The table below lists the bulk modulus, maximum zone-centre phonon frequency without LO shift, shear modulus and mean nearest-neighbour distance of 6 crystals of space group I4/mmm. All values were calculated with PET-OMat-S+D3(BJ) using UPET 0.3.1.

| crystal | bulk modulus (GPa) | max. phonon at Γ, no LO shift (cm⁻¹) | shear modulus (GPa) | mean nearest-neighbour distance (Å) |
|---|---|---|---|---|
| K5Sr2As3 | 19.6 | 156.39 | 11.8 | 3.333 |
| Sc3In2N5 | 187.5 | 620.59 | 122.9 | 2.244 |
| Sc4InN5 | 195.9 | 633.73 | 138.5 | 2.224 |
| Mg4ZnO5 | 165.8 | 635.25 | 113.1 | 2.104 |
| Y2Sc3N5 | 179.8 | 642.44 | 140.1 | 2.263 |
| Sc2AlN3 | 216.0 | 730.57 | 164.9 | 2.086 |

- The values of the maximum zone-centre phonon frequency without LO shift extend from 156.39 cm⁻¹, obtained for K5Sr2As3, up to 730.57 cm⁻¹, obtained for Sc2AlN3.
- As a rule, though not without exceptions, the crystals with the higher maximum zone-centre phonon frequencies without LO shift are also those with the higher shear moduli.
- The tendency does not hold for Mg4ZnO5 and Sc3In2N5. Here Mg4ZnO5 has the higher maximum zone-centre phonon frequency without LO shift (635.25 cm⁻¹, against 620.59 cm⁻¹ for Sc3In2N5), but its shear modulus, 113.1 GPa, is lower than the 122.9 GPa found for Sc3In2N5.